### Calculated maximum zone-centre phonon frequency without LO shift, minimum optical phonon frequency and density of crystals that contain copper

Using UPET with PET-OMAD-S, the maximum zone-centre phonon frequency without LO shift, minimum optical phonon frequency and density were calculated for 17 crystals that contain copper, and the results are collected below.

```
crystal,structure,"max. phonon at Γ, no LO shift (cm⁻¹)",min. optical phonon at Γ (cm⁻¹),density (g/cm³)
TiCu2Pt,Heusler,245,163.0,11.6
Cu2AgSn,P2_1/m,193,63.6,9.6
CuAgPdSb,P3m1,203,78.4,9.6
In2Cu,I4/mcm,166,68.9,8.4
In2Cu3Ge,Amm2,180,-50.2,8.4
YCu2Sn,Heusler,187,118.4,8.0
AlCuAg,P3m1,344,106.5,7.5
ZrAlCu2,Heusler,255,128.5,6.9
Al4CuAu,I422,298,79.0,6.4
Cu2HgGeTeSeS2,Cm,316,32.8,6.3
GaCu2BTe4,I-4,496,57.1,6.2
SrCuSeF,P4/nmm,296,52.3,5.9
InCuSe2,I-42d,208,53.5,5.8
In3CuSb2S2,P-4m2,265,29.2,5.5
Sr2CuWS6,Fm-3m,455,-124.3,4.9
CdCu4S5,R3m,327,33.5,4.8
Al4CuAg,P4/mmm,330,65.2,4.5
```

The table shows maximum zone-centre phonon frequency without LO shift and density moving in opposite directions: where the maximum zone-centre phonon frequency without LO shift is higher, the density is mostly lower. The tendency does not hold for AlCuAg compared with InCuSe2. Although the maximum zone-centre phonon frequency without LO shift of AlCuAg is higher, 344 cm⁻¹ as opposed to 208 cm⁻¹, its density of 7.5 g/cm³ is higher than the 5.8 g/cm³ of InCuSe2. A mean density of 5.4 g/cm³ is found for the 4 entries that contain sulfur, as against 7.6 g/cm³ for the others. A negative number among the phonon frequencies below stands for an imaginary frequency, which marks the structure as unstable in its present form.